For 9 crystals that contain copper I computed the formation energy and volume per atom using r2SCAN as implemented in VASP 6.6.1. The values are collected below. The mean atomic mass is not a result of the calculations. It follows directly from the formula.

<table>
<tr><th>crystal</th><th>structure</th><th>formation energy (eV/atom)</th><th>mean atomic mass (u)</th><th>volume per atom (Å³)</th></tr>
<tr><td>InCuPdBi</td><td>P3m1</td><td>−0.1744</td><td>123.4</td><td>20.566</td></tr>
<tr><td>In12CuAg2Au</td><td>Pmm2</td><td>−0.0294</td><td>115.9</td><td>24.473</td></tr>
<tr><td>In3CuSb2Te2</td><td>P-4m2</td><td>−0.2964</td><td>113.3</td><td>32.779</td></tr>
<tr><td>In4CuAgAs2Te4</td><td>C222</td><td>−0.3724</td><td>107.6</td><td>30.857</td></tr>
<tr><td>Co4CuIrWMo</td><td>Pm</td><td>0.1153</td><td>96.4</td><td>12.079</td></tr>
<tr><td>Ni2Cu3Pd4Sn3</td><td>P3m1</td><td>−0.2060</td><td>90.8</td><td>14.774</td></tr>
<tr><td>CuMo</td><td>R-3m</td><td>0.3789</td><td>79.7</td><td>13.923</td></tr>
<tr><td>Ga2CuAgSe4</td><td>P1</td><td>−0.4910</td><td>78.3</td><td>23.552</td></tr>
<tr><td>TiCu2Mo</td><td>P-6m2</td><td>0.2718</td><td>67.7</td><td>14.005</td></tr>
</table>

There is a tendency for the formation energy to be lower in crystals whose volume per atom is larger, but it does not hold for every pair. An exception I find is In12CuAg2Au, whose volume per atom (24.473 Å³) is larger than that of Ni2Cu3Pd4Sn3 (14.774 Å³) while its formation energy (−0.0294 eV/atom) is higher than that of Ni2Cu3Pd4Sn3 (−0.2060 eV/atom).

I see the same kind of exception for In3CuSb2Te2 and Ga2CuAgSe4. With 32.779 Å³, In3CuSb2Te2 has a larger volume per atom than Ga2CuAgSe4 with 23.552 Å³, but its formation energy of −0.2964 eV/atom is higher than the −0.4910 eV/atom of Ga2CuAgSe4. I get a mean volume per atom of 27.169 Å³ for the 4 crystals that contain indium and 15.667 Å³ for the remaining ones.